The density and lattice parameter a of 6 crystals with the rutile structure that contain oxygen were calculated with PBEsol+U in SIESTA 5.4.2, and the results are collected in the following table. The mean atomic mass is not a result of the calculations but follows directly from the chemical formula.

<table>
<tr><th>crystal</th><th>density (g/cm³)</th><th>a (Å)</th><th>mean atomic mass (u)</th></tr>
<tr><td>HfO2</td><td>9.418</td><td>4.811</td><td>70.16</td></tr>
<tr><td>SnO2</td><td>6.637</td><td>4.806</td><td>50.24</td></tr>
<tr><td>GeO2</td><td>5.984</td><td>4.457</td><td>34.88</td></tr>
<tr><td>ZrO2</td><td>5.353</td><td>4.849</td><td>41.07</td></tr>
<tr><td>SiO2</td><td>4.211</td><td>4.190</td><td>20.03</td></tr>
<tr><td>TiO2</td><td>4.196</td><td>4.601</td><td>26.62</td></tr>
</table>

With 4.849 Å, ZrO2 has the largest lattice parameter a of all entries, whereas the lattice parameter a of SiO2, 4.190 Å, is the smallest. Mean atomic mass and lattice parameter a are positively correlated in this set: crystals whose mean atomic mass is higher mostly have a larger lattice parameter a. Compared with ZrO2, HfO2 combines a higher mean atomic mass (70.16 u versus 41.07 u) with a smaller lattice parameter a (4.811 Å versus 4.849 Å), contrary to the tendency stated above. Replacing one element successively by those below it in its group raises the lattice parameter a at each step (SiO2 4.190 Å, GeO2 4.457 Å, SnO2 4.806 Å).